Volume per atom and elastic constant C11 across crystals that contain boron

For 10 crystals that contain boron I calculated the volume per atom and elastic constant C11 with PBEsol, using GPAW, and collected the results in the table below.

| crystal | structure | volume per atom (Å³) | C11 (GPa) |
|---|---|---|---|
| VB2 | P6/mmm | 7.72 | 707 |
| AlBN2 | P-4m2 | 8.08 | 563 |
| HfB2 | P6/mmm | 9.79 | 624 |
| TiVB2 | P4/mmm | 10.41 | 361 |
| BP | wurtzite | 11.57 | 413 |
| AlB2AsP2 | I-4m2 | 15.00 | 254 |
| B2SbAs | P3m1 | 15.64 | 271 |
| AlBAs2 | P-4m2 | 18.04 | 186 |
| GaCu2BSe4 | I-4 | 19.09 | 118 |
| AlGaBAs3 | P3m1 | 19.82 | 145 |

Of all the entries, GaCu2BSe4 has the lowest elastic constant C11 (118 GPa), while VB2 has the highest (707 GPa). There is a general tendency for the elastic constant C11 to be lower when the volume per atom is larger, but it is a tendency, not a strict rule. HfB2 and AlBN2 go against the trend. The volume per atom is larger for HfB2 (9.79 Å³ versus 8.08 Å³), but the elastic constant C11 of HfB2 (624 GPa) is higher than that of AlBN2 (563 GPa). Splitting the table helps here: 4 crystals contain arsenic, with a mean elastic constant C11 of 214 GPa, while the others average 464 GPa.

A word of caution: this kind of calculation says nothing about whether each crystal can actually be made, and some are known only on paper.